This section collects mean nearest-neighbour distance, shear modulus and band gap for 7 crystals that contain tungsten. The values are results of r2SCAN+rVV10 calculations carried out with VASP.

```
crystal  structure  mean nearest-neighbour distance (Å)  shear modulus (GPa)  band gap (eV)
WS2      CdI2 type                               2.4158                   37          0.000
WS2           Pa-3                               2.4156                   65          0.000
W3MoS8       P-6m2                               2.4075                   43          0.949
WS2       P6_3/mmc                               2.4049                   44          1.143
WN         WC type                               2.1872                  184          0.000
WO2       P6_3/mmc                               2.0374                   70          1.177
WMoO4        P-6m2                               2.0356                   66          0.488
```

The mean nearest-neighbour distance and the shear modulus tend to move in opposite directions: a larger mean nearest-neighbour distance usually comes with a lower shear modulus. An exception is found in WN and WMoO4. The mean nearest-neighbour distance is 2.1872 Å for WN and 2.0356 Å for WMoO4, so WN has the larger mean nearest-neighbour distance, while its shear modulus, 184 GPa, is higher than that of WMoO4, 66 GPa. Of all entries, WS2 (CdI2 type) shows the lowest shear modulus, 37 GPa, and WN the highest, 184 GPa.